For 16 crystals of two elements, we collect here the density, volume per atom and formation energy as obtained from PET-MAD-S 1.6 calculations carried out in UPET. The column for mean atomic mass is derived from the chemical formula rather than from the calculations.

```
crystal    structure  density (g/cm³)  volume per atom (Å³)  mean atomic mass (u)  formation energy (eV/atom)
NbW3            Ama2             16.0                16.680                161.11                       0.074
Na2F       CdI2 type              1.8                19.805                 21.66                      -1.852
Ti3C2       P6_3/mmc              4.5                12.385                 33.52                      -0.802
AuSb2           Pa-3              9.5                25.704                146.83                      -0.053
CaF2        fluorite              3.2                13.501                 26.02                      -4.268
Pb4As         I4/mmm             10.1                29.595                180.74                       0.062
SiGe3         Pmn2_1              4.6                22.124                 61.49                       0.019
TlBi       CsCl type             11.1                30.855                206.68                       0.113
TaAu3         P4/mmm             18.2                17.577                192.96                      -0.086
YP       zinc blende              3.2                31.073                 59.94                      -1.337
VSi2          P6_222              4.8                12.366                 35.70                      -0.462
ZrSe2         P2_1/c              5.7                24.130                 83.06                      -1.480
CuAu            C2/m             14.6                14.807                130.26                      -0.001
RhPb          P6/mmm             12.2                21.030                155.06                      -0.149
Zr2Ta           P3m1              9.5                21.067                121.13                       0.142
YGa3        P6_3/mmc              6.4                19.323                 74.52                      -0.563
```

A higher mean atomic mass generally goes along with a higher formation energy in this set. An example of an exception is provided by TaAu3 and Zr2Ta. The mean atomic mass is higher for TaAu3 (192.96 u) than for Zr2Ta (121.13 u), but the formation energy is lower for TaAu3, at -0.086 eV/atom against 0.142 eV/atom. At one end of the range stands Zr2Ta, with a formation energy of 0.142 eV/atom, and at the other CaF2, with -4.268 eV/atom.